The table below gives volume per atom and lattice parameter b for 11 crystals of space group Cmme that contain copper. All values were obtained from PBEsol calculations carried out in the unnamed code.

```
crystal  volume per atom (Å³)  b (Å)
LiCuO                    12.1   5.99
Al2CoCu                  12.1   7.82
Al2CuIr                  13.2   8.04
ZrAl4Cu                  17.1   8.05
Al2CuRu                  13.1   8.12
TiAl4Cu                  15.9   8.30
InCuO                    17.1   8.45
Al4CuAu                  15.9   8.55
Al4CuAg                  15.9   8.61
Al4CuW                   16.2   8.94
In4CuAg                  20.4   9.44
```

A larger volume per atom is mostly accompanied by a larger lattice parameter b in this set, though not in every case. ZrAl4Cu runs against this trend. Its volume per atom is larger than that of Al4CuAu (17.1 Å³ against 15.9 Å³), yet its lattice parameter b is smaller (8.05 Å against 8.55 Å). The values of the lattice parameter b span a range between LiCuO, at 5.99 Å, and In4CuAg, at 9.44 Å.